For 14 films with (100) faces, we collect here the mean nearest-neighbour distance and surface energy as obtained from PBEsol calculations carried out in VASP.

| crystal | crystal structure | film | mean nearest-neighbour distance (Å) | surface energy (J/m²) |
|---|---|---|---|---|
| CdAg3(100) | Pnnm | 5.0 Å | 2.838 | 0.9 |
| PtGe2(100) | Pnnm | 8.6 Å | 2.459 | 1.7 |
| HfMoSi(100) | Pnma | 3.5 Å | 2.543 | 2.9 |
| Ag5Br2Cl3(100) | Immm | 5.9 Å | 2.680 | 0.4 |
| MgGaN(100) | P4/nmm | 4.8 Å | 1.914 | 1.6 |
| MgAg3(100) | I4/mmm | 10.2 Å | 2.841 | 1.1 |
| CeRh2P2(100) | P4/nmm | 8.2 Å | 2.436 | 1.4 |
| InNi2Sb(100) | Pmn2_1 | 3.8 Å | 2.490 | 1.1 |
| Ag2PdSn(100) | Pmn2_1 | 4.7 Å | 2.764 | 0.9 |
| Al2CoCu(100) | Pmn2_1 | 6.2 Å | 2.426 | 1.7 |
| NiSi(100) | Pmmn | 5.9 Å | 2.293 | 1.8 |
| PdPtSi(100) | I-4m2 | 10.1 Å | 2.414 | 1.5 |
| GaNiIrBi(100) | Pmn2_1 | 7.8 Å | 2.486 | 1.0 |
| TaMoN(100) | P4/nmm | 7.7 Å | 2.096 | 3.5 |

On the whole, the mean nearest-neighbour distance is smaller where the surface energy is higher, although the trend is not strict. An example of an exception is provided by HfMoSi(100) and PdPtSi(100). The surface energy is higher for HfMoSi(100) (2.9 J/m²) than for PdPtSi(100) (1.5 J/m²), but the mean nearest-neighbour distance is larger for HfMoSi(100), at 2.543 Å against 2.414 Å. The mean nearest-neighbour distance ranges from 1.914 Å for MgGaN(100) to 2.841 Å for MgAg3(100).